## Defect formation energy, maximum shift of a host atom and outward shift of the neighbours for point defects in crystals that contain tantalum

For 11 point defects in crystals that contain tantalum, defect formation energy, maximum shift of a host atom and outward shift of the neighbours were calculated with PBE, using VASP.

| crystal | crystal structure | defect | defect formation energy (eV) | max. shift of a host atom (Å) | mean outward shift of neighbours (Å) |
|---|---|---|---|---|---|
| Ta2O5 | C2/m | O vacancy (site 2 of 3), cell of 27 atoms | 6.01 | 0.25 | -0.18 |
| TaNbO5 | Pmc2_1 | O vacancy (next to 1 Nb and 1 Ta), cell of 27 atoms | 5.59 | 0.47 | 0.45 |
| Ti2Ta3NbC6 | Pm | Ta vacancy (site 1 of 3), cell of 23 atoms | 5.42 | 0.06 | 0.05 |
| Y2TaNbO8 | P2 | Nb-on-Y antisite (site 2 of 2), cell of 24 atoms | 5.37 | 0.31 | -0.03 |
| Sr2TiTaO6 | P4/mmm | Sr vacancy, cell of 29 atoms | 2.60 | 0.12 | 0.06 |
| TaRu3 | Cu3Au type | Ru vacancy, cell of 31 atoms | 2.39 | 0.03 | -0.02 |
| TaNbCN | P3m1 | C-on-N antisite, cell of 36 atoms | 2.07 | 0.01 | 0.00 |
| ScTaMo4 | F-43m | Mo-on-Sc antisite, cell of 24 atoms | 1.48 | 0.02 | -0.01 |
| Ta2Si | I4/mcm | Si-on-Ta antisite, cell of 24 atoms | 1.24 | 0.11 | -0.01 |
| ZrTa4C5 | C2/m | C vacancy (next to 6 Ta), cell of 29 atoms | 0.51 | 0.10 | 0.09 |
| TiTaNbC3 | P2/m | Nb-on-Ta antisite, cell of 24 atoms | 0.15 | 0.01 | 0.01 |

A larger maximum shift of a host atom is mostly found in crystals whose defect formation energy is higher. The trend fails for the Ru vacancy in TaRu3 against the Si-on-Ta antisite in Ta2Si. Defect formation energy: 2.39 eV and 1.24 eV. Maximum shift of a host atom: 0.03 Å and 0.11 Å. So the Ru vacancy in TaRu3 has the higher defect formation energy, yet its maximum shift of a host atom is smaller. A further exception: the C-on-N antisite in TaNbCN has a higher defect formation energy than the C vacancy in ZrTa4C5, 2.07 eV against 0.51 eV, but its maximum shift of a host atom is smaller, 0.01 Å against 0.10 Å. The Ta vacancy in Ti2Ta3NbC6 and the Nb-on-Y antisite in Y2TaNbO8 have nearly the same defect formation energy, 5.42 eV and 5.37 eV, but their maximum shift of a host atom differs clearly: 0.06 Å against 0.31 Å. The defects are neutral. Their energies refer to atoms exchanged with the pure elements.